Calculations with EAM in LAMMPS 22 Jul 2025 were performed for 17 elemental crystals, and the resulting elastic constant C44, Debye temperature and mean nearest-neighbour distance are collected in the table below.

| crystal | structure | C44 (GPa) | elastic Debye temperature (K) | mean nearest-neighbour distance (Å) |
|---|---|---|---|---|
| Ru | fcc | 235 | 573.6 | 2.7253 |
| Ru | hcp | 200 | 551.1 | 2.6522 |
| Fe | bcc | 117 | 466.5 | 2.4820 |
| Mo | bcc | 113 | 463.0 | 2.7281 |
| Co | fcc | 99 | 391.5 | 2.5093 |
| Re | hcp | 159 | 385.1 | 2.7395 |
| Mg | P6_3/mmc | 14 | 379.1 | 3.1780 |
| W | bcc | 161 | 378.9 | 2.7409 |
| Re | fcc | 235 | 377.0 | 2.7554 |
| Ti | P6/mmm | 15 | 346.3 | 2.7250 |
| Pd | P6_3/mmc | 39 | 278.4 | 2.7440 |
| Ta | bcc | 82 | 257.9 | 2.8601 |
| Zr | hcp | 31 | 255.2 | 3.1879 |
| Zr | fcc | 46 | 242.2 | 3.2044 |
| Pt | hcp | 42 | 229.3 | 2.7690 |
| Au | hcp | 22 | 159.9 | 2.8760 |
| Au | P6_3/mmc | 22 | 158.5 | 2.8800 |

For most entries, a larger mean nearest-neighbour distance is accompanied by a lower Debye temperature. An exception is found in Mg and Pd: Mg has the larger mean nearest-neighbour distance of the two (3.1780 Å against 2.7440 Å), yet its Debye temperature is higher than that of Pd (379.1 K against 278.4 K).

Mo (mean nearest-neighbour distance 2.7281 Å, Debye temperature 463.0 K) and Pd (mean nearest-neighbour distance 2.7440 Å, Debye temperature 278.4 K) agree closely in the first property but not in the second. The highest Debye temperature in the table is found for Ru (fcc) (573.6 K), the lowest for Au (P6_3/mmc) (158.5 K).